### Table of gap between filled and empty levels, change in volume per atom and distance to the site's neighbours for point defects in crystals that contain carbon

This table contains calculated values of gap between filled and empty levels, change in volume per atom and distance to the site's neighbours for 10 point defects in crystals that contain carbon. The calculations used PBEsol and were carried out in the unnamed code.

| crystal | crystal structure | defect | gap between filled and empty levels (eV) | change in volume (%) | mean distance to neighbours (Å) |
|---|---|---|---|---|---|
| AgBC4N4 | P-43m | Ga-doped, cell of 40 atoms | 4.04 | 5.33 | 1.943 |
| Y2C3N6 | C2/m | 8.33% As | 1.94 | 24.10 | 1.794 |
| Al4C3 | R-3m | Tl-doped, cell of 49 atoms | 1.42 | 1.82 | 2.088 |
| CaC2 | C2/m | Si-doped, cell of 72 atoms | 0.77 | 0.65 | 1.693 |
| CN | Pnnm | Se-doped, cell of 64 atoms | 0.69 | 3.40 | 1.920 |
| MnCN2 | R-3m | As-doped, cell of 32 atoms | 0.25 | 4.97 | 1.727 |
| Si3SnC4 | P3m1 | 8.33% In, −1.5% biaxial strain in the (0001) plane | 0.00 | 1.42 | 2.118 |
| In2CS | P3m1 | Si-doped, +1% biaxial strain in the (0001) plane, cell of 36 atoms | 0.00 | −0.55 | 1.799 |
| Al6C3N2 | R-3m | Sn-doped, cell of 44 atoms | 0.00 | 1.44 | 2.118 |
| TiSiC2 | R3m | Al-doped, −1% biaxial strain in the (0001) plane, cell of 64 atoms | 0.00 | 0.15 | 2.020 |

Crystals with a larger gap between filled and empty levels mostly have a larger change in volume per atom as well. The tendency does not hold for Tl-doped Al4C3 compared with As-doped MnCN2. Although the gap between filled and empty levels of Tl-doped Al4C3 is larger (1.42 eV against 0.25 eV), its change in volume per atom, 1.82 %, is smaller than the 4.97 % of As-doped MnCN2.